# Formation energy and band gap for a set of crystals of space group Pna2_1

The table below lists the formation energy and band gap of 10 crystals of space group Pna2_1, calculated with PBE in CP2K 2026.2. The column for mean atomic mass needs no calculation, since it follows from the chemical formula.

| crystal | mean atomic mass (u) | formation energy (eV/atom) | band gap (eV) |
|---|---|---|---|
| LiInSe2 | 70 | -0.88 | 1.59 |
| LiP5 | 27 | -0.23 | 1.26 |
| CO2 | 15 | -0.81 | 7.34 |
| CdP2 | 58 | -0.14 | 1.41 |
| WMoC | 97 | -0.13 | 0.00 |
| ZnSnN2 | 53 | 0.12 | 0.27 |
| CdAs2 | 87 | -0.09 | 0.75 |
| NaGaO2 | 31 | -1.84 | 2.80 |
| CdSb2 | 119 | -0.02 | 0.53 |
| GeO2 | 35 | -1.50 | 3.38 |

Crystals with a higher formation energy mostly have a smaller band gap. For CO2 (formation energy -0.81 eV/atom, band gap 7.34 eV) and NaGaO2 (formation energy -1.84 eV/atom, band gap 2.80 eV), the tendency fails: the higher formation energy belongs to CO2, yet its band gap is larger. Among these crystals, CO2 has the largest band gap, at 7.34 eV, and WMoC the smallest, at 0.00 eV. Among the 3 crystals that contain oxygen, the band gap averages 4.51 eV, while the others average 0.83 eV. Band gaps calculated with PBE are usually smaller than measured ones.